The table below lists the density, static permittivity, refractive index and formation energy of 6 crystals of three elements, all calculated with r2SCAN in the unnamed plane-wave code.

```json
[
  {"crystal": "B2AsN", "structure": "Cm", "density (g/cm³)": 4.86, "static relative permittivity": 9.68, "long-wavelength refractive index": 2.791, "formation energy (eV/atom)": -0.151},
  {"crystal": "ZnGa2Se4", "structure": "I-4", "density (g/cm³)": 5.10, "static relative permittivity": 9.80, "long-wavelength refractive index": 2.598, "formation energy (eV/atom)": -0.771},
  {"crystal": "Si5SnN8", "structure": "Pm", "density (g/cm³)": 3.90, "static relative permittivity": 8.93, "long-wavelength refractive index": 2.071, "formation energy (eV/atom)": -0.936},
  {"crystal": "NaAlS2", "structure": "I-42d", "density (g/cm³)": 2.10, "static relative permittivity": 7.11, "long-wavelength refractive index": 1.938, "formation energy (eV/atom)": -1.441},
  {"crystal": "ZnSnO3", "structure": "R3c", "density (g/cm³)": 6.86, "static relative permittivity": 15.79, "long-wavelength refractive index": 2.080, "formation energy (eV/atom)": -1.743},
  {"crystal": "Sr4CaO5", "structure": "I4/m", "density (g/cm³)": 4.73, "static relative permittivity": 19.30, "long-wavelength refractive index": 1.877, "formation energy (eV/atom)": -3.008}
]
```

- In general, a higher refractive index goes along with a higher formation energy in this set.
- This is not without exceptions. ZnSnO3, whose refractive index of 2.080 is higher than that of Si5SnN8 (2.071), has a formation energy of -1.743 eV/atom, which is lower than the -0.936 eV/atom of Si5SnN8.
- The formation energy is highest for B2AsN, at -0.151 eV/atom, and lowest for Sr4CaO5, at -3.008 eV/atom.